For 11 films that contain silicon we calculated the ionisation energy, band gap and electron affinity with r2SCAN, using GPAW 26.7.0. The results are collected in the table below.

| crystal | crystal structure | film | ionisation energy (eV) | band gap (eV) | electron affinity (eV) |
|---|---|---|---|---|---|
| Si2SnN4(010) | P2_1/m | 4.6 Å | 5.87 | 0.25 | 5.622 |
| Si2Ge2SnC(11-20) | P3m1 | 7.6 Å | 4.84 | 0.16 | 4.680 |
| NbSi2BiO8(100) | I-4m2 | 6.8 Å | 6.88 | 2.48 | 4.397 |
| SiGeO4(001) | P2/c | 9.3 Å | 7.72 | 4.15 | 3.573 |
| SiGe(10-10) | wurtzite | 6.8 Å, H-capped | 4.67 | 1.28 | 3.383 |
| TiSiC2(11-20) | P3m1 | 8.1 Å | 4.41 | 1.21 | 3.190 |
| HfSiC2(11-20) | R3m | 8.2 Å | 3.84 | 0.96 | 2.876 |
| ZrSiC2(10-10) | P6_3mc | 8.5 Å | 2.98 | 0.19 | 2.789 |
| HfSiO4(100) | P-42_1m | 9.0 Å | 7.72 | 5.19 | 2.525 |
| SiO2(100) | C222_1 | 4.3 Å | 8.74 | 6.48 | 2.266 |
| CuSi2N3(110) | Cmc2_1 | 9.5 Å | 4.58 | 2.38 | 2.198 |

The table shows a positive tendency between band gap and ionisation energy. A larger band gap mostly comes with a higher ionisation energy. A counterexample: TiSiC2(11-20) (band gap 1.21 eV, ionisation energy 4.41 eV) and Si2Ge2SnC(11-20) (band gap 0.16 eV, ionisation energy 4.84 eV). The band gap of TiSiC2(11-20) is larger, yet its ionisation energy is lower. The ionisation energy spans a range from 2.98 eV for ZrSiC2(10-10) up to 8.74 eV for SiO2(100). Averaged over the 4 crystals that contain oxygen, the ionisation energy is 7.76 eV, compared with 4.46 eV for the remaining crystals.